## Effective hole mass, band gap and effective electron mass for a set of crystals that contain oxygen

For this report I calculated the effective hole mass, band gap and effective electron mass of 6 crystals that contain oxygen, using PW91 in SIESTA, and the results are gathered in the table below. The geometries come from an earlier relaxation with PBEsol.

```
crystal	structure	hole mass (mₑ)	band gap (eV)	electron mass (mₑ)
Ba2TiPbO6	Amm2	1.24	0.619	0.6
Ca4P2O	I4/mmm	0.52	1.234	0.3
HfSnO4	I4_1md	1.77	2.131	0.3
HfSnPb2O6	P4/mmm	1.68	2.407	0.3
YNbO4	P-42_1m	2.40	2.430	1.4
CsLiTaNbO6	R3m	1.69	2.666	1.0
```

CsLiTaNbO6 comes out with the largest band gap in the table, 2.666 eV, whilst Ba2TiPbO6 has the smallest band gap, 0.619 eV. Crystals whose effective hole mass is larger mostly turn out to have a larger band gap as well. Ba2TiPbO6 and Ca4P2O are a case where the tendency fails, since Ba2TiPbO6 has the larger effective hole mass (1.24 mₑ compared with 0.52 mₑ) but a band gap that is smaller (0.619 eV compared with 1.234 eV). Measured band gaps are usually larger than those calculated with PW91.